Calculated density and minimum optical phonon frequency of crystals of space group I4_1md

In the table that follows, 7 crystals of space group I4_1md are listed together with their density and minimum optical phonon frequency. These values were not measured but calculated, with LDA in VASP.

| crystal | density (g/cm³) | min. optical phonon at Γ (cm⁻¹) |
|---|---|---|
| NbN | 8.45 | 226.37 |
| LaAlPb | 7.70 | -90.68 |
| NbP | 6.69 | 187.55 |
| NbAs | 8.25 | 150.39 |
| TaAs | 12.63 | 126.59 |
| SnSiO4 | 5.94 | 147.70 |
| SiGeO4 | 5.39 | 188.72 |

The values of the density were scattered without a clear pattern when set against the minimum optical phonon frequency. The minimum optical phonon frequency decreased step by step along the series NbN 226.37 cm⁻¹, NbP 187.55 cm⁻¹, NbAs 150.39 cm⁻¹, in which one element moved down its group and nothing else changed. The values of the minimum optical phonon frequency spanned the range between LaAlPb, with -90.68 cm⁻¹, and NbN, with 226.37 cm⁻¹.

As a rule, LDA yields slightly too small volumes and hence slightly too high densities. Where the table gave a negative phonon frequency, the mode was imaginary in fact. Its presence meant that this form of the structure was not stable.